Calculated values of volume per atom and transverse speed of sound are given for 11 crystals that contain magnesium. The calculations used PET-MAD-S 1.6 in UPET. Mean atomic masses are taken from the formulae, not from the calculations.

| crystal | volume per atom (Å³) | mean atomic mass (u) | transverse speed of sound (km/s) |
|---|---|---|---|
| MgTiB4 (Immm) | 8.956 | 19.24 | 6.5 |
| Mg5Al2 (C2/m) | 21.098 | 25.07 | 3.5 |
| NaMgF3 (Cmcm) | 10.860 | 20.86 | 3.5 |
| Li4Mg8Ga3Ag (Pm-3m) | 17.987 | 33.70 | 3.3 |
| SrCaMg4 (P6_3mc) | 30.354 | 37.49 | 2.9 |
| Rb2MgF4 (I4/mmm) | 16.148 | 38.75 | 2.5 |
| Mg3CdTeSeS2 (Pmm2) | 26.649 | 57.00 | 2.3 |
| MgIn2SnAs4 (Aem2) | 28.123 | 84.04 | 2.2 |
| MgTe (P6_422) | 30.180 | 75.95 | 2.0 |
| MgCu5Se3S3 (P3m1) | 19.489 | 56.26 | 1.9 |
| MgCu2PbTe4 (I-4) | 31.001 | 108.62 | 1.5 |

As a tendency, a higher transverse speed of sound goes with a lower mean atomic mass. MgIn2SnAs4 and MgCu5Se3S3 run against this: MgIn2SnAs4 has the higher transverse speed of sound (2.2 km/s against 1.9 km/s), yet its mean atomic mass is higher, 84.04 u against 56.26 u. MgTiB4 has the highest transverse speed of sound (6.5 km/s), while MgCu2PbTe4 has the lowest transverse speed of sound (1.5 km/s). The mean transverse speed of sound is 1.9 km/s over the 3 crystals that contain tellurium and 3.3 km/s over the remainder.